Below are calculated values of bulk modulus, Poisson's ratio, volume per atom and Debye temperature for 13 crystals of two elements. The calculations used MACE-MPA-0 in MACE.

```
crystal  structure  bulk modulus (GPa)  Poisson's ratio  volume per atom (Å³)  elastic Debye temperature (K)
CuSn4         Ccce               48.98           0.4094                 24.65                          132.3
TiCu          Pmma              120.66           0.3861                 14.41                          297.6
TaMo2       I4/mmm              314.62           0.3391                 16.37                          394.8
Co5Pd3       P-6m2              176.56           0.3289                 12.79                          373.4
TaO          Pm-3m              229.36           0.3203                 12.79                          385.8
Ni4Pd         R-3m              203.00           0.3113                 11.98                          443.0
VIr         P4/mmm              262.00           0.3059                 13.82                          392.2
Co3Rh         Pmm2              209.53           0.2986                 11.92                          460.4
NaPb        P4/mmm               24.30           0.2904                 29.20                          145.1
InSe          Pnnm               21.28           0.2715                 28.76                          154.9
Ge7Sn           Cm               66.95           0.2659                 24.85                          302.2
HfSi2         Fddd              143.94           0.2493                 16.13                          429.1
Al3Fe2      I4/mmm              149.09           0.2307                 12.19                          618.9
```

- In this table, the Debye temperature tends to be higher where the bulk modulus is higher.
- VIr has a higher bulk modulus than Al3Fe2, at 262.00 GPa against 149.09 GPa. Yet its Debye temperature is lower, at 392.2 K against 618.9 K.
- Likewise, TaMo2 has a higher bulk modulus than Co3Rh, at 314.62 GPa compared with 209.53 GPa. Its Debye temperature of 394.8 K is nevertheless lower than the 460.4 K of Co3Rh.
- TaMo2 has the highest bulk modulus in the table, at 314.62 GPa. InSe has the lowest, at 21.28 GPa.